Calculated electron affinity and band gap for single layers

Calculated electron affinity and band gap for 11 single layers. Method PBE+D3(BJ), program GPAW 26.7.0. Geometry from a prior relaxation with PBE.

```
crystal    electron affinity (eV)  band gap (eV)
AlInCdSe4                    4.56            0.4
Ga3SeS2                      3.78            2.2
Bi2Te3                       4.52            0.9
AlInCdTe4                    4.31            0.2
InTe                         3.91            1.2
Ga3TeSe2                     3.88            1.7
GeSnSe2S2                    5.38            0.4
GaTe                         3.87            1.4
Bi4TeS5                      5.29            1.0
BiSbTe3                      4.21            0.8
Bi2S3                        5.37            1.1
```

In most rows a larger band gap goes with a smaller electron affinity. Bi2S3 and AlInCdTe4 go against the trend. Band gap: 1.1 eV and 0.2 eV. Electron affinity: 5.37 eV and 4.31 eV, so the electron affinity of Bi2S3 is larger. Bi4TeS5 against BiSbTe3 is a further case. The band gap of Bi4TeS5 is larger (1.0 eV against 0.8 eV), while its electron affinity, at 5.29 eV, is larger than the 4.21 eV found for BiSbTe3. Crystals that contain gallium: 3, mean electron affinity 3.84 eV. All others: mean 4.69 eV.